Crystals of space group P1: calculated lattice parameter c and density

Using PBE+D3 in SIESTA 5.4.2, we computed the lattice parameter c and density of 8 crystals of space group P1. The table summarizes what came out.

\begin{tabular}{lrr}
\hline
crystal & c (Å) & density (g/cm³) \\
\hline
Zn4Si2GeSnN8 & 6.502 & 5.556 \\
Mg2Zn4CdSnO8 & 6.659 & 5.164 \\
SiGe3As4O2 & 6.323 & 4.521 \\
Si3GeAs4O2 & 6.198 & 3.972 \\
Si2SnS2O4 & 5.903 & 3.190 \\
AlInP6O18 & 8.204 & 3.182 \\
Si2SnS3O3 & 6.223 & 3.097 \\
Si2SnS5O & 6.775 & 2.909 \\
\hline
\end{tabular}

Of the crystals listed, Zn4Si2GeSnN8 has the highest density (5.556 g/cm³) and Si2SnS5O has the lowest density (2.909 g/cm³). Knowing the lattice parameter c of a crystal in this set does not tell you much about its density. Averaged over the 3 crystals that contain sulfur, the density is 3.065 g/cm³, compared with 4.479 g/cm³ for the remaining crystals. The calculations cover structures regardless of whether they can be made. Some of these crystals exist only on paper.